Crystals of space group Immm: shear modulus, formation energy and longitudinal speed of sound

Each row holds one of 12 crystals of space group Immm, with its shear modulus, formation energy and longitudinal speed of sound as calculated by PET-OMat-S in UPET.

```
crystal,shear modulus (GPa),formation energy (eV/atom),longitudinal speed of sound (km/s)
NiCuAu2Sn2,26.9,-0.12,3.391
Sc2Se3,27.6,-1.68,4.321
Al6Co,34.9,-0.11,6.351
AlMo3,86.7,-0.10,6.162
Sc3Ga2N5,92.8,-1.17,7.765
AlRu3,114.9,-0.14,6.301
Hf3Ti3Cr2N8,127.0,-1.44,6.815
Zr2TiN3,128.7,-1.76,7.882
YSc2N3,133.8,-1.86,8.538
ScZr2N3,150.1,-1.90,8.216
HfTi2C3,154.8,-0.87,7.618
ZrNbB4,218.8,-0.86,9.180
```

As a rule, though not without exceptions, the shear modulus is higher where the longitudinal speed of sound is higher. The tendency does not hold for Sc3Ga2N5 and Hf3Ti3Cr2N8. Although Sc3Ga2N5 has a higher longitudinal speed of sound (7.765 km/s, against 6.815 km/s for Hf3Ti3Cr2N8), its shear modulus of 92.8 GPa is lower than the 127.0 GPa of Hf3Ti3Cr2N8. A further exception involves Zr2TiN3 and HfTi2C3. Zr2TiN3 has the higher longitudinal speed of sound (7.882 km/s against 7.618 km/s), but its shear modulus is lower (128.7 GPa against 154.8 GPa). At 218.8 GPa, the shear modulus of ZrNbB4 is the highest in the table. NiCuAu2Sn2 sits at the other end with 26.9 GPa.